**A table of minimum direct gap, effective electron mass and volume per atom for crystals of space group I4_1/amd that contain oxygen**

I ran LDA calculations in GPAW for 6 crystals of space group I4_1/amd that contain oxygen, and the table below gives the minimum direct gap, effective electron mass and volume per atom that came out of them. The mean atomic mass follows from the formula of each crystal and is not one of the calculated results.

| crystal | minimum direct gap (eV) | mean atomic mass (u) | electron mass (mₑ) | volume per atom (Å³) |
|---|---|---|---|---|
| LiInO2 | 2.844 | 38.4 | 0.305 | 10.506 |
| LuAsO4 | 3.792 | 52.3 | 0.415 | 12.280 |
| LuPO4 | 6.125 | 45.0 | 0.472 | 11.139 |
| TiO2 | 2.435 | 26.6 | 0.538 | 11.072 |
| LuNbO4 | 4.056 | 55.3 | 0.928 | 13.359 |
| LuVO4 | 2.950 | 48.3 | 1.012 | 12.188 |

Of all the crystals in the table, LuNbO4 has the largest volume per atom, at 13.359 Å³, while LiInO2 has the smallest, at 10.506 Å³. The mean atomic mass and the volume per atom broadly go together here, so that a higher mean atomic mass usually comes with a larger volume per atom. An example that does not follow the pattern is LiInO2, whose mean atomic mass of 38.4 u exceeds the 26.6 u of TiO2, while the volume per atom of LiInO2 (10.506 Å³) is smaller than that of TiO2 (11.072 Å³).